### Crystals of space group I4/mmm: elastic constant C13, elastic constant C33 and electronic permittivity

Here we look at 10 crystals of space group I4/mmm. For each one, the elastic constant C13, elastic constant C33 and electronic permittivity were calculated with PBEsol, using Quantum ESPRESSO 7.5.

```
crystal	C13 (GPa)	C33 (GPa)	electronic relative permittivity
Cs2SnBr4Cl2	7.83	17	3.414
K2MgH4	11.80	46	3.304
K2HgO2	21.97	103	3.155
CaC2	16.97	250	4.204
Li2CN2	43.70	140	2.760
Li2SiN2	38.73	151	4.494
Zn3Br4F2	18.45	120	3.638
BaO2	36.77	147	3.665
Zn2CdBr4F2	16.17	120	3.767
Li2GeN2	35.68	146	4.368
```

Of the crystals in the table, Li2SiN2 has the highest electronic permittivity, at 4.494, and Li2CN2 has the lowest, at 2.760. In most cases, a crystal whose electronic permittivity is higher also has a higher elastic constant C33.

Not every pair follows this. The elastic constant C33 of Cs2SnBr4Cl2 (17 GPa) is lower than that of Li2CN2 (140 GPa), even though Cs2SnBr4Cl2 has a higher electronic permittivity, 3.414 against 2.760. For Li2CN2 2.760, Li2SiN2 4.494, Li2GeN2 4.368, where a single element moves down its group, the electronic permittivity does not rise or fall consistently.